Table contents: density and volume per atom of 14 crystals of space group Cm, from SevenNet-0+D3(BJ) calculations performed with SevenNet 0.13.0. The mean atomic mass is not a calculated quantity. It follows directly from the chemical formula.

| crystal | density (g/cm³) | volume per atom (Å³) | mean atomic mass (u) |
|---|---|---|---|
| Al3Ga3P4N2 | 3.5 | 17.26 | 36.84 |
| MgZnCdO3 | 5.2 | 13.44 | 41.68 |
| BaSrTi2O6 | 5.5 | 12.57 | 41.67 |
| Sc2Cd3SnO8 | 5.7 | 14.07 | 48.13 |
| HfTiO4 | 6.0 | 13.35 | 48.39 |
| Cd3HgSe4 | 6.1 | 29.02 | 106.71 |
| Bi2Sb2Se3S3 | 6.4 | 25.91 | 99.46 |
| Ga3Tl3TeSe5 | 6.5 | 28.56 | 112.06 |
| Hf3Se2S4 | 6.8 | 22.16 | 91.29 |
| Hf5Se4S6 | 6.9 | 22.41 | 93.38 |
| Y3Ga2In3N8 | 7.1 | 12.68 | 53.92 |
| WMoSeS3 | 7.1 | 17.82 | 75.82 |
| W2MoSeS5 | 7.3 | 17.67 | 78.10 |
| Bi3SbTe4Se2 | 7.5 | 31.19 | 141.70 |

Bi3SbTe4Se2 has the largest volume per atom in the table (31.19 Å³), and BaSrTi2O6 has the smallest volume per atom (12.57 Å³). Crystals with a higher mean atomic mass tend to have a larger volume per atom. Compared with Al3Ga3P4N2, Y3Ga2In3N8 has a higher mean atomic mass (53.92 u against 36.84 u), while its volume per atom is smaller (12.68 Å³ against 17.26 Å³). For the subset of 8 crystals that contain selenium, the mean volume per atom is 24.34 Å³. For the remaining crystals it is 13.89 Å³.

Whether each of these crystals can be made is not addressed by calculations of this kind, and some exist only in computation.